We ran PBE in VASP 6.6.1 on 9 crystals of space group I4/m that contain carbon. What came out is the lattice parameter a and formation energy you see in the table. The mean atomic mass is just the formula, worked out. No calculation needed.

\begin{tabular}{lrrr}
\hline
crystal & a (Å) & mean atomic mass (u) & formation energy (eV/atom) \\
\hline
Hf5P4C & 8.12 & 102.8 & -1.151 \\
Zr5CN4 & 7.31 & 52.4 & -1.626 \\
Hf5CN4 & 7.21 & 96.0 & -1.648 \\
Ta4C5 & 7.05 & 87.1 & -0.185 \\
Nb4C5 & 7.05 & 48.0 & -0.094 \\
Ti5CN4 & 6.74 & 30.7 & -1.590 \\
V5CN4 & 6.54 & 32.3 & -0.908 \\
V9FeC6 & 5.35 & 36.6 & -0.327 \\
V9CoC6 & 5.33 & 36.8 & -0.323 \\
\hline
\end{tabular}

Put the mean atomic mass next to the lattice parameter a. Mostly, when one goes up, so does the other. The trend isn't perfect. Compare V9CoC6 with Ti5CN4. Mean atomic mass: 36.8 u and 30.7 u. Lattice parameter a: 5.33 Å and 6.74 Å. So V9CoC6 has the higher mean atomic mass, but its lattice parameter a is smaller.